**Notes on volume per atom, density and density of states near the Fermi level of crystals of space group R3m**

For 14 crystals of space group R3m I calculated the volume per atom, density and density of states near the Fermi level with PBEsol, using VASP. The results are in the table.

```
crystal     volume per atom (Å³)  density (g/cm³)  DOS within 0.2 eV of the Fermi level (states/eV per atom)
TiWMoC2                     11.4           10.204                                                      0.665
Ni3Sn2IN                    17.0            7.723                                                      0.465
InB4Sb5                     20.8            6.119                                                      0.250
Si3C                        14.1            2.825                                                      0.223
Zn2Ge2C3                    12.1            6.112                                                      0.162
Ge3Sn2Pb2C                  26.8            6.838                                                      0.190
In2AgSn                     24.8            7.646                                                      0.426
ZrTiW3C5                    10.6           11.722                                                      0.432
BaHfO2                      19.7            7.340                                                      0.208
Zr2TaNb2N5                  11.0            9.367                                                      0.402
ZnSnTeC                     21.2            6.339                                                      0.124
Li2CdSi2Sn                  19.7            4.222                                                      0.171
In3BAs4                     24.6            5.534                                                      0.059
SiGe5Sn4                    27.1            5.306                                                      0.111
```

TiWMoC2 has the highest density of states near the Fermi level in the table, 0.665 states/eV per atom, and In3BAs4 has the lowest density of states near the Fermi level, 0.059 states/eV per atom. Sorting by density of states near the Fermi level roughly sorts by density too, since higher densities of states near the Fermi level tend to come with higher densities. One pair that does not fit is Si3C (density of states near the Fermi level 0.223 states/eV per atom, density 2.825 g/cm³) and ZnSnTeC (density of states near the Fermi level 0.124 states/eV per atom, density 6.339 g/cm³). The density of states near the Fermi level of Si3C is higher, and still its density is lower. In2AgSn and ZrTiW3C5 have nearly the same density of states near the Fermi level (0.426 states/eV per atom and 0.432 states/eV per atom) but clearly different densities: 7.646 g/cm³ and 11.722 g/cm³. Mean density of states near the Fermi level: 0.154 states/eV per atom for the 3 crystals that contain germanium, 0.311 states/eV per atom for the others. Some of these crystals exist only on paper, and calculations of this kind cannot show which of them can be made.